Below are 12 point defects in crystals that contain tellurium. Their distance to the site's neighbours and density of states near the Fermi level were computed at the PBE level with Quantum ESPRESSO.

```
crystal	crystal structure	defect	mean distance to neighbours (Å)	DOS within 0.4 eV of the Fermi level (states/eV per atom)
LaTe3	–	Se-doped, sheet, cell of 32 atoms	3.20	0.261
ZrPtTe2Se2	–	25% Bi, sheet	2.89	0.294
ZrTe	WC type	12.5% Ti	2.87	0.352
LiSnTeSe	R3m	25% Br	2.95	0.356
TlCu2Te2	I4/mmm	Li-doped, cell of 25 atoms	2.80	0.393
PtTeSe	P-3m1	Rh-doped, cell of 24 atoms	2.66	0.401
SnTeSe	–	25% As, sheet	2.72	0.427
Cr5Te8	P-3m1	10% V	2.82	0.447
SiTe2	–	14.3% In, sheet	2.95	0.488
CuTe	–	25% Cl, sheet	2.44	0.557
Ni5Te8	P-3m1	Zn-doped, cell of 26 atoms	2.76	0.631
CoNiTe2	P-3m1	8.33% Sb	2.64	0.801
```

Compare any two crystals in the table. In most cases, the one with the higher density of states near the Fermi level has the smaller distance to the site's neighbours. An exception to the trend: SiTe2 with 14.3% In has a higher density of states near the Fermi level than Li-doped TlCu2Te2 (0.488 states/eV per atom against 0.393 states/eV per atom), but a larger distance to the site's neighbours (2.95 Å against 2.80 Å). Likewise, Cr5Te8 with 10% V does not follow the tendency when set beside Rh-doped PtTeSe. Its density of states near the Fermi level of 0.447 states/eV per atom is higher than the 0.401 states/eV per atom of Rh-doped PtTeSe. Its distance to the site's neighbours of 2.82 Å is nevertheless larger than the 2.66 Å of Rh-doped PtTeSe. Look at the column for the distance to the site's neighbours. Its largest entry, 3.20 Å, is that of Se-doped LaTe3. Its smallest entry, 2.44 Å, is that of CuTe with 25% Cl.